### Results for crystals that contain aluminium: densities of states near the Fermi level

Below are 10 crystals that contain aluminium. Their densities of states near the Fermi level come from calculations with PBE, run in Elk 10.4.9. The crystal structures were relaxed beforehand with PBEsol, a different method from the one used for these values. The mean atomic mass follows from the formula alone. No calculation of the crystal is needed for it.

| crystal | mean atomic mass (u) | DOS within 0.2 eV of the Fermi level (states/eV per atom) |
|---|---|---|
| AlIn2AsN2 (P3m1) | 59.93 | 0.208 |
| AlNiRu (P3m1) | 62.25 | 0.932 |
| AlCo (CsCl type) | 42.96 | 0.408 |
| AlIn2Sb2N (I-4m2) | 85.69 | 0.334 |
| YAl2Si2 (P-3m1) | 39.81 | 0.324 |
| TiAl2Ni3 (P-3m1) | 46.32 | 0.389 |
| AlAs (P6_3/mmc) | 50.95 | 0.241 |
| Li2AlRh (F-43m) | 35.94 | 0.328 |
| Al4CoPt (P4/mmm) | 60.32 | 0.478 |
| LaAl4 (I4/mmm) | 49.37 | 0.497 |

For the density of states near the Fermi level, the two ends of the range are AlNiRu and AlIn2AsN2. AlNiRu sits at the top with 0.932 states/eV per atom, and AlIn2AsN2 sits at the bottom with 0.208 states/eV per atom. The density of states near the Fermi level does not follow the mean atomic mass in any obvious way. Neither one rises or falls with the other across the table.